### Crystals that contain nickel: band gap and maximum atomic spin moment

The following table covers 7 crystals that contain nickel. Their band gap and maximum atomic spin moment are not measured values but results of PBEsol+U calculations that I carried out with SIESTA.

```
crystal                   band gap (eV)  max. spin moment of an atom (μB)
AlNiF5 (Immm)                      4.25                             1.808
NiF2 (P4_2/mnm)                    4.05                             1.750
KNiF3 (cubic perovskite)           3.35                             1.799
HfNiBi2O6 (R3)                     2.48                             1.739
NiSnBi2O6 (R3)                     2.36                             1.733
CrNiO4 (Pnma)                      2.04                             1.705
NiPbBi2O6 (R3)                     1.50                             1.716
```

As a tendency, the band gap and the maximum atomic spin moment rise together: the crystals whose band gap is larger are mostly those whose maximum atomic spin moment is larger. The tendency does not hold for NiF2 and KNiF3. The band gap is 4.05 eV for NiF2 and 3.35 eV for KNiF3, so it is larger for NiF2, whereas the maximum atomic spin moment of NiF2 (1.750 μB) is smaller than that of KNiF3 (1.799 μB). Among these crystals, the band gap reaches its maximum of 4.25 eV for AlNiF5 and its minimum of 1.50 eV for NiPbBi2O6.